Calculations with PBEsol, carried out in VASP, provided the elastic constant C12, longitudinal speed of sound and Debye temperature of the 17 crystals of two elements given in the table.

| crystal | structure | C12 (GPa) | longitudinal speed of sound (km/s) | elastic Debye temperature (K) |
|---|---|---|---|---|
| NaI | rock salt | 8 | 2.793 | 162 |
| LiTl | CsCl type | 26 | 2.562 | 178 |
| LaHg2 | P6/mmm | 54 | 2.935 | 179 |
| CuCl | rock salt | 68 | 4.114 | 189 |
| RbF | rock salt | 14 | 3.533 | 228 |
| Cd6Mo | Fm-3m | 70 | 4.005 | 259 |
| Ta3Nb | Fm-3m | 164 | 4.379 | 264 |
| CoGe | CsCl type | 157 | 4.889 | 279 |
| AlPt3 | I4/mcm | 147 | 4.590 | 308 |
| SrP | P-62m | 35 | 4.917 | 308 |
| NiW3 | Cu3Au type | 272 | 4.871 | 312 |
| Hf2Ge | I4/mcm | 90 | 4.684 | 349 |
| Si2Sn | I-4m2 | 28 | 5.684 | 376 |
| Pd3Ru | Cu3Au type | 198 | 5.486 | 391 |
| FeRu | CsCl type | 222 | 6.137 | 457 |
| Si2Ge | I-4m2 | 29 | 6.927 | 497 |
| SiO2 | Pa-3 | 166 | 11.852 | 1202 |

In general, a higher Debye temperature is accompanied by a higher longitudinal speed of sound. One deviation from the trend is found when Hf2Ge is compared with SrP: with a higher Debye temperature (349 K against 308 K), Hf2Ge nevertheless has a longitudinal speed of sound that is lower (4.684 km/s against 4.917 km/s). The 3 crystals that contain silicon have a mean Debye temperature of 692 K, whereas the mean for the remaining crystals is 276 K.